The table below gives the net spin moment per atom and density of states near the Fermi level of 7 films with (110) faces. I calculated all values with AM05 in SIESTA 5.4.2. All structures had first been relaxed using PBE.

| crystal | crystal structure | film | net moment per atom (μB) | DOS within 0.2 eV of the Fermi level (states/eV per atom) |
|---|---|---|---|---|
| Fe2CoNi(110) | P4/mmm | 4.1 Å | 2.1 | 0.84 |
| FePd(110) | P4/mmm | 9.6 Å | 1.7 | 0.90 |
| Fe5Ni4Pt(110) | Pmmm | 8.4 Å | 1.7 | 0.92 |
| MnGa(110) | P4/mmm | 7.7 Å | 1.4 | 0.92 |
| Mn3Zn2Al(110) | P4/mmm | 3.9 Å | 1.8 | 0.93 |
| FeNi2(110) | I4/mmm | 3.6 Å | 1.5 | 1.23 |
| Fe2NiRu(110) | P4/mmm | 4.2 Å | 1.8 | 1.67 |

Of the crystals in the table, Fe2CoNi(110) has the largest net spin moment per atom (2.1 μB) and MnGa(110) the smallest (1.4 μB). In this table, the net spin moment per atom and the density of states near the Fermi level show no clear relation to each other.